# Sheets that contain tungsten compared by effective hole mass and effective electron mass

We start from 6 sheets that contain tungsten. For each of them the table gives the effective hole mass and effective electron mass, calculated at the LDA level with PySCF. We did not relax the structures again, since they had already been relaxed with r2SCAN+D3(BJ).

| crystal | form | hole mass (mₑ) | electron mass (mₑ) |
|---|---|---|---|
| WMoTe2S2 | 2 layers | 3.2 | 0.4 |
| WMoSe4 | 2 layers | 1.2 | 0.6 |
| W2SeS3 | 2 layers | 0.9 | 0.3 |
| WTeSe | 3 layers | 0.7 | 0.3 |
| WSeS | 4 layers | 0.6 | 0.5 |
| WMoSe2S2 | single layer | 0.5 | 0.4 |

The effective hole mass does not follow the effective electron mass in any recognisable way in this set. Averaged over the 3 crystals that contain molybdenum, the effective electron mass is 0.5 mₑ. For the remaining crystals the average is 0.4 mₑ.